### Crystals that contain tellurium: calculated Young's modulus and mean nearest-neighbour distance

This table collects the Young's modulus and mean nearest-neighbour distance of 13 crystals that contain tellurium. Each value was calculated in CP2K 2026.2 with PBE.

| crystal | Young's modulus (GPa) | mean nearest-neighbour distance (Å) |
|---|---|---|
| KLaTeS (R3m) | 45.7 | 3.1296 |
| Ba2HfTe4 (I4/mmm) | 44.2 | 3.0038 |
| Ge2TeSe (R-3m) | 101.3 | 2.8951 |
| Cd4Te2SeS (Pm) | 36.3 | 2.6822 |
| SnPbTe2 (P4/mmm) | 64.0 | 3.2531 |
| Pb6Te2Se3S (Cm) | 34.0 | 2.9760 |
| TiWTe8 (P422) | 45.5 | 2.8655 |
| In2TeSe (P4/mmm) | 52.8 | 3.0601 |
| IrTe2 (Pnnm) | 99.0 | 2.7129 |
| Cd2TeS (P-4m2) | 40.9 | 2.6823 |
| Bi2TeO2 (I4/mmm) | 82.3 | 2.6023 |
| CdTe (NiAs type) | 21.7 | 3.0914 |
| Pb6TeSe3S2 (Cm) | 38.5 | 2.9508 |

Among these crystals, Ge2TeSe has the highest Young's modulus, at 101.3 GPa, and CdTe the lowest, at 21.7 GPa. Within this set, the Young's modulus does not follow the mean nearest-neighbour distance in any clear way.

These calculations leave open whether every crystal listed can be made, and several exist only on paper.